Listed here are 13 crystals that contain niobium, each with its longitudinal speed of sound, volume per atom, Debye temperature and Poisson's ratio as calculated in UPET at the PET-MAD-S 1.6 level.

| crystal | structure | longitudinal speed of sound (km/s) | volume per atom (Å³) | elastic Debye temperature (K) | Poisson's ratio |
|---|---|---|---|---|---|
| NbSi3Ge2C2 | P3m1 | 6.36 | 16.161 | 421.8 | 0.33 |
| K6TaNbSe8 | R3 | 2.69 | 32.588 | 142.3 | 0.33 |
| ZrNb3N4 | C2/m | 6.95 | 11.187 | 540.0 | 0.31 |
| HfTi2NbN4 | P2/m | 7.03 | 10.358 | 595.9 | 0.27 |
| Ta5NbN3 | Cm | 5.18 | 13.371 | 386.5 | 0.30 |
| HfTaNbN3 | I4mm | 5.79 | 11.123 | 470.4 | 0.29 |
| NbMoN2 | P-3m1 | 8.04 | 10.420 | 714.8 | 0.23 |
| Hf2NbVN4 | P-1 | 6.32 | 10.848 | 530.0 | 0.27 |
| Hf2NbMoN4 | P-6m2 | 6.35 | 10.834 | 564.9 | 0.22 |
| Nb4As3P | C2 | 6.07 | 17.157 | 442.7 | 0.26 |
| TaNbP2 | P-6 | 5.16 | 18.157 | 326.1 | 0.34 |
| Nb2MoCN2 | P3m1 | 7.99 | 10.817 | 716.6 | 0.21 |
| Ta2NbW5 | I4/mmm | 4.20 | 16.648 | 288.3 | 0.31 |

On the whole, the Debye temperature runs against the volume per atom: where the volume per atom is larger, the Debye temperature tends to be lower. One exception to this is Nb4As3P, which has a larger volume per atom than Ta5NbN3 (17.157 Å³ against 13.371 Å³), yet its Debye temperature of 442.7 K is higher than the 386.5 K of Ta5NbN3. Nb2MoCN2 and HfTi2NbN4 also go against the tendency. The volume per atom of Nb2MoCN2 is larger at 10.817 Å³, compared with 10.358 Å³ for HfTi2NbN4, but its Debye temperature is higher, 716.6 K against 595.9 K. K6TaNbSe8 shows the largest volume per atom in this set, 32.588 Å³, and HfTi2NbN4 the smallest, 10.358 Å³. If we separate out the 8 crystals that contain nitrogen, their mean volume per atom is 11.120 Å³, against 20.142 Å³ for the remainder of the table.